In this section we turn to 11 crystals that contain titanium, whose mean nearest-neighbour distance, density and density of states near the Fermi level were calculated with r2SCAN-L using VASP 6.6.1 and are set out in the table below. The mean atomic mass in the table is not a result of the calculations but follows directly from the chemical formula.

```
crystal,structure,mean atomic mass (u),mean nearest-neighbour distance (Å),density (g/cm³),DOS within 0.2 eV of the Fermi level (states/eV per atom)
Ti3TaC4,Pm-3m,46.6,2.186,7.4,0.225
TiTaCN,Pmm2,63.7,2.205,9.8,0.739
Hf3TiN4,Pmmm,79.9,2.219,11.9,0.359
Ti2GaN,P6_3/mmc,44.9,2.255,5.8,0.422
TiSi2,Cmcm,34.7,2.486,4.0,0.260
TiCu4Pt,F-43m,82.9,2.528,10.7,0.420
TiAlCu6,Pmm2,57.0,2.539,7.6,0.463
Ti2AlW,P4_2/mmc,76.6,2.563,8.0,1.469
TiCu,P4/nmm,55.7,2.592,6.5,0.618
Ti2TaGe6,C222,79.2,2.666,8.2,0.346
TiAu4,I4/m,167.1,2.832,16.0,0.732
```

- The highest density in the table belongs to TiAu4 and the lowest to TiSi2, the two values being 16.0 g/cm³ and 4.0 g/cm³.
- The density broadly follows the mean atomic mass, so that crystals whose mean atomic mass is higher tend to have a density that is higher too.
- A departure from this tendency is seen for TiCu4Pt and Hf3TiN4. Of the two, TiCu4Pt has the higher mean atomic mass, 82.9 u compared with 79.9 u, whereas its density, 10.7 g/cm³, is lower than the 11.9 g/cm³ of Hf3TiN4.
- The lower density of TiCu4Pt may seem surprising, given that its atoms are heavier than those of Hf3TiN4. The explanation lies wholly in the volume per atom, which is 12.91 Å³ for TiCu4Pt and only 11.14 Å³ for Hf3TiN4, and density is the mean atomic mass divided by this volume.